### Net spin moment per atom and work function of films that contain manganese: calculated values

The following table covers 8 films that contain manganese. The net spin moment per atom and work function given there were calculated in GPAW 26.7.0 with PW91. For the structures themselves, I relied on an earlier relaxation with PBE.

| crystal | crystal structure | film | net moment per atom (μB) | work function (eV) |
|---|---|---|---|---|
| Mn3Zn3Te4S2(10-10) | – | 11 Å, S at the surface | 1.067 | 5.234 |
| Mn3Zn3Te4Se2(10-10) | – | 11 Å, Se at the surface | 1.211 | 5.008 |
| MnZnTe2(10-10) | – | 11 Å, Te at the surface | 1.186 | 4.853 |
| MnSi(001) | P2_13 | 4.5 Å | 1.110 | 4.429 |
| Mn2BiSb(11-20) | P-6m2 | 8.4 Å | 1.772 | 4.247 |
| MnFe4(111) | – | 8 Å, Mn at the surface | 2.704 | 3.734 |
| MnO(110) | rock salt | 9.4 Å | 2.365 | 3.519 |
| BaMnCoGe2(010) | Fdd2 | 5.3 Å | 0.804 | 2.819 |

As far as this table shows, the net spin moment per atom gives no clear indication of the work function. The 3 crystals that contain tellurium have a mean work function of 5.032 eV, the others one of 3.750 eV. The work function is largest for Mn3Zn3Te4S2(10-10) and smallest for BaMnCoGe2(010), at 5.234 eV and 2.819 eV.